### Mean nearest-neighbour distance and surface energy across films with (001) faces that contain oxygen

Calculated mean nearest-neighbour distance and surface energy for 10 films with (001) faces that contain oxygen follow. Method: MACE-MPA-0, program: MACE.

```
crystal       crystal structure    film  mean nearest-neighbour distance (Å)  surface energy (J/m²)
MgGeO3(001)                Pnma   7.4 Å                               1.9179                  1.193
HfNbO4(001)              P2_1/c  10.6 Å                               1.9871                  0.931
Ba2IrO4(001)             I4/mmm  19.8 Å                               2.2417                  0.435
GeO2(001)                rutile   7.3 Å                               1.8524                  1.958
BeO(001)               P4_2/mnm   8.1 Å                               1.5793                  1.956
SrWO4(001)               I4_1/a   5.9 Å                               1.9363                  0.472
MgTi2O5(001)               Cmcm  10.0 Å                               1.8580                  1.114
MgSiO3(001)                C2/m   5.6 Å                               1.7009                  1.138
Sr2CuO3(001)               Immm   6.4 Å                               2.1547                  0.517
NaLaO2(001)            I4_1/amd   8.5 Å                               2.3992                  0.534
```

Crystals with a larger mean nearest-neighbour distance mostly have a lower surface energy. Compare NaLaO2(001) and SrWO4(001): mean nearest-neighbour distance is 2.3992 Å and 1.9363 Å, surface energy is 0.534 J/m² and 0.472 J/m². So NaLaO2(001) has the larger mean nearest-neighbour distance but the higher surface energy. GeO2(001) and MgTi2O5(001) have nearly the same mean nearest-neighbour distance (1.8524 Å, 1.8580 Å) but clearly different surface energy (1.958 J/m², 1.114 J/m²).